### Calculated band gap on the k-point mesh and net spin moment per atom for crystals that contain zinc

Listed here are 12 crystals that contain zinc together with their band gap on the k-point mesh and net spin moment per atom, which were obtained from r2SCAN calculations in VASP. Before these calculations, the structures had been relaxed with PBE+U. Zero stands for any gap under 0.1 eV.

```
crystal,gap on the k-point mesh (eV),net moment per atom (μB)
ZnNi4O5 (C2/m),2.30,0.000
MnZnTe3O8 (C2),2.19,0.000
LiZnFeF6 (P-31c),2.71,0.000
ZnTl2FeF7 (Imma),2.17,0.000
Na2Zn2Co4O7 (P4_2nm),0.32,0.000
Zn4Fe3CoO8 (C2/m),0.00,0.064
ZnCr3Co2O8 (R-3m),0.00,0.143
VZn4InO7 (P6_3/mmc),0.00,0.154
Na2VZnF7 (Imma),1.00,0.182
Zn3FeSi2O8 (P2_1/c),0.77,0.286
Zn4FeCo3O8 (Cm),0.00,0.444
Mn3ZnAg4O8 (C2/m),0.00,0.687
```

The 9 crystals that contain oxygen have a mean band gap on the k-point mesh of 0.62 eV, compared with 1.96 eV for the rest. In most cases, a larger band gap on the k-point mesh goes together with a smaller net spin moment per atom. An exception is Zn3FeSi2O8: its band gap on the k-point mesh (0.77 eV) is larger than that of Zn4Fe3CoO8 (0.00 eV), yet its net spin moment per atom, 0.286 μB, is larger than that of Zn4Fe3CoO8 (0.064 μB). Some of these crystals exist only on paper, and calculations of this kind cannot show whether all of them can be made.